### Minimum optical phonon frequency and elastic constant C12 of selected crystals that contain iridium

The following table summarizes calculated minimum optical phonon frequency and elastic constant C12 for 12 crystals that contain iridium. The calculations employed HSE06 as implemented in the unnamed plane-wave code. The mean atomic mass requires no calculation and is obtained from the chemical formula.

| crystal | structure | mean atomic mass (u) | min. optical phonon at Γ (cm⁻¹) | C12 (GPa) |
|---|---|---|---|---|
| Ta3Ir | Pm-3n | 183.77 | 97 | 126.39 |
| Ta6RhIr | Pm-3 | 172.60 | 93 | 122.53 |
| SrIrAs | P6_3/mmc | 118.25 | 50 | 122.34 |
| Al4GaIr5 | P4/mmm | 113.88 | 60 | 177.19 |
| Ta2Al3Ir | P6_3/mmc | 105.84 | 39 | 119.43 |
| PdIrO2 | R-3m | 82.66 | 143 | 137.48 |
| Al2CuIr | Heusler | 77.43 | 118 | 169.19 |
| NbAl5Ir2 | I4/mmm | 76.53 | 117 | 109.46 |
| InIrO4 | I4_1md | 61.84 | 107 | 44.34 |
| GaIrO4 | I4_1md | 54.32 | 147 | 73.35 |
| TiAl5Ir | P4/mmm | 53.57 | 140 | 55.98 |
| AlIrO4 | I4_1md | 47.20 | 193 | 68.52 |

With some exceptions, the crystals with a higher elastic constant C12 also show a higher mean atomic mass. One departure from the trend concerns Al2CuIr and SrIrAs: the elastic constant C12 of Al2CuIr is higher (169.19 GPa versus 122.34 GPa), yet its mean atomic mass (77.43 u) is lower than that of SrIrAs (118.25 u). Another deviation is found for Al4GaIr5 relative to Ta3Ir. Despite a higher elastic constant C12 (177.19 GPa versus 126.39 GPa), Al4GaIr5 has a mean atomic mass of 113.88 u, which is lower than the 183.77 u obtained for Ta3Ir. Substitution down a single group, as in AlIrO4 68.52 GPa, GaIrO4 73.35 GPa, InIrO4 44.34 GPa, affects the elastic constant C12 in a non-monotonic manner.